We calculated mean nearest-neighbour distance, density, formation energy and band gap for 16 crystals that contain zinc with PBEsol, using VASP, and put the results in the table below. As a rule, PBEsol underestimates band gaps relative to measured values. Keep in mind that some of these crystals exist only on paper, and calculations of this kind can't say whether every one of them can be made.

```
crystal       structure  mean nearest-neighbour distance (Å)  density (g/cm³)  formation energy (eV/atom)  band gap (eV)
Zn5Cd3O8             Pm                                 2.00             6.15                     -1.2676           0.00
Mg5Zn3             Amm2                                 2.89             3.59                     -0.0303           0.00
Zn4PbSe5         I4/mmm                                 2.59             6.95                     -0.3474           0.00
ZrTaZnPt           P4mm                                 2.78            13.01                     -0.3419           0.00
Zn3GaNi3Sb         Amm2                                 2.51             8.67                     -0.0813           0.00
ScZn2Ru         Heusler                                 2.68             7.73                     -0.2254           0.00
Zn6Te2Se3S           P1                                 2.46             5.95                     -0.4328           0.42
CaZn2CdO4          P3m1                                 2.04             5.07                     -1.6634           0.80
Mg2Zn3CdO6         Pmmm                                 2.12             6.11                     -1.7666           0.86
Zn6Te5S            P31m                                 2.50             5.58                     -0.4462           1.06
Zn6Cd2SeS7           Cm                                 2.35             4.56                     -0.7226           1.41
Zn3Sn2O5           Imm2                                 1.98             5.65                     -1.3839           1.46
ScZn2InO5      P6_3/mmc                                 2.00             5.47                     -2.0742           1.59
NaLiZnS2          I-4m2                                 2.53             2.89                     -1.0316           2.01
ZnAl2Ga2CdO8       Imm2                                 1.95             5.64                     -2.2063           2.51
MgZnS2            I-42d                                 2.36             3.06                     -1.1040           2.69
```

Crystals with a larger band gap mostly have a lower formation energy. NaLiZnS2 and Mg2Zn3CdO6 don't follow the trend. The band gap of NaLiZnS2 is 2.01 eV, that of Mg2Zn3CdO6 0.86 eV, yet NaLiZnS2 has the higher formation energy: -1.0316 eV/atom against -1.7666 eV/atom. If you split off the 5 crystals that contain sulfur, their average band gap is 1.52 eV, compared with 0.66 eV for the others.